Table of density, band gap and volume per atom for crystals of four elements

This table covers 19 crystals of four elements. For each crystal it gives density, band gap and volume per atom. The values come from r2SCAN calculations run in the unnamed code.

```
crystal      structure  density (g/cm³)  band gap (eV)  volume per atom (Å³)
NiPtRh2Pb8        P422           13.069            0.0                22.418
HfMoCO            P3m1           11.032            0.0                11.381
TiPtRuSi2        I-4m2            8.810            0.0                15.086
TiTa3Si6Ge2         C2            8.481            0.0                14.757
TaNb2WO8          Cmm2            8.071            0.0                11.634
LaNi2SiSn         I4mm            7.248            0.0                18.470
La2AlBiO6       P4/mmm            7.185            0.0                14.093
Ti2NbCN2          I4mm            6.230            0.0                10.159
GaInAsN            R3m            5.992            0.0                18.947
In6Sb3As2P        P31m            5.460            0.0                31.301
SrZrAl2O6       P4/mmm            5.456            2.1                10.008
GaInAsP             Cm            4.987            0.7                24.174
KLaZr2Se6       P4/mmm            4.877            0.3                28.406
Y2Sc3AlN6           C2            4.837            0.9                12.121
Al3AgAs2Te2      P-4m2            4.636            1.2                26.589
AlGaInP3        C222_1            3.817            1.9                22.073
MgCdGe2P4          I-4            3.788            1.8                22.239
Al3Si5N9O         Pbcm            3.273            1.9                10.243
NaNbH3O            P-1            3.232            0.0                11.552
```

For In6Sb3As2P, the volume per atom is 31.301 Å³. No other crystal in the table reaches this value. At the other end, SrZrAl2O6 has the smallest volume per atom, 10.008 Å³. The volume per atom does not follow the density in any clear way here. Density equals mean atomic mass over volume per atom. The factor 1.6605 converts u per Å³ into g/cm³.

The results say nothing about whether every crystal can be made. Some of these crystals exist only on paper.